### Density of states near the Fermi level, Fermi velocity and formation energy of crystals that contain aluminium

The table below lists the density of states near the Fermi level, Fermi velocity and formation energy of 10 crystals that contain aluminium, calculated with PBE in GPAW.

```
crystal  structure  DOS within 0.2 eV of the Fermi level (states/eV per atom)  mean Fermi velocity (×10⁵ m/s)  formation energy (eV/atom)
Ba2AlSb       Amm2                                                       0.59                            2.67                      −0.618
TaAl2Cu     I4/mmm                                                       1.08                            2.75                      −0.016
Hf2AlGa       Cmmm                                                       0.72                            4.46                      −0.359
Al2CoAu    Heusler                                                       0.63                            4.93                      −0.310
TaAl       WC type                                                       0.50                            5.72                      −0.191
AlW         P4/mmm                                                       0.57                            7.45                       0.098
Al2CuPd      P-3m1                                                       0.44                            8.49                      −0.321
InAlSb2       Pmm2                                                       0.42                            9.55                       0.066
Al3In         Pmmm                                                       0.42                           11.73                       0.120
Al3Ag       I4/mmm                                                       0.33                           13.35                       0.023
```

Crystals with a higher Fermi velocity mostly have a lower density of states near the Fermi level. Hf2AlGa and Ba2AlSb go against this: Hf2AlGa has a Fermi velocity of 4.46 ×10⁵ m/s and Ba2AlSb one of 2.67 ×10⁵ m/s, but the density of states near the Fermi level is 0.72 states/eV per atom for Hf2AlGa and 0.59 states/eV per atom for Ba2AlSb, so that of Hf2AlGa is higher.